### Films that contain yttrium: calculated ionisation energy, minimum direct gap and mean nearest-neighbour distance

For 20 films that contain yttrium I calculated the ionisation energy, minimum direct gap and mean nearest-neighbour distance with PBEsol, running the calculations in the unnamed plane-wave code. The results are in the table that follows.

```
crystal,crystal structure,film,ionisation energy (eV),minimum direct gap (eV),mean nearest-neighbour distance (Å)
YS2(010),C2/m,4.3 Å,5.46,2.224,2.4163
KYF4(11-20),R-3m,10.1 Å,7.65,6.510,2.2524
YSc3InN5(110),I4mm,9.2 Å,3.57,0.686,2.2035
LaYO3(10-10),R32,5.2 Å,4.11,2.321,2.1860
YScInN3(11-20),P3m1,8.3 Å,3.61,0.808,2.1784
LaLuY2O6(11-20),P3m1,5.5 Å,4.07,2.736,2.1669
YSc4GaN6(110),–,"9 Å, Ga at the surface",4.39,0.318,2.1566
YScN2(010),C2/m,5.0 Å,3.13,0.334,2.1517
PaYO4(110),I4_1/amd,3.8 Å,5.39,3.142,2.1380
Y3AlN4(11-20),R-3m,6.7 Å,3.05,1.125,2.0865
Y2ScGaN4(010),Cm,8.1 Å,3.45,0.655,2.0652
Y2Hf2O7(010),C2/m,14.1 Å,5.65,3.736,2.0032
SrYCoO4(100),I4mm,3.7 Å,3.19,0.375,2.0017
YNbO4(100),P2_1,15.3 Å,6.83,2.668,1.9946
YTaO4(110),C2/c,14.2 Å,5.36,3.912,1.9581
Y2ZnNiO6(11-20),R-3,10.9 Å,6.23,0.489,1.9408
YVO4(101),I4_1/a,13.7 Å,5.97,2.958,1.8030
Y2Si2O7(110),C2/m,10.7 Å,6.35,4.282,1.7370
YPO4(110),I4_1/amd,4.9 Å,7.40,4.539,1.6682
YCN(010),C2/m,7.4 Å,2.89,0.320,1.6348
```

The mean nearest-neighbour distance ranges from 1.6348 Å for YCN(010) to 2.4163 Å for YS2(010). In this table I see no clear relation between the mean nearest-neighbour distance and the ionisation energy. The mean nearest-neighbour distance of YScN2(010) (2.1517 Å) is close to that of PaYO4(110) (2.1380 Å). Their ionisation energies, however, differ clearly, at 3.13 eV and 5.39 eV.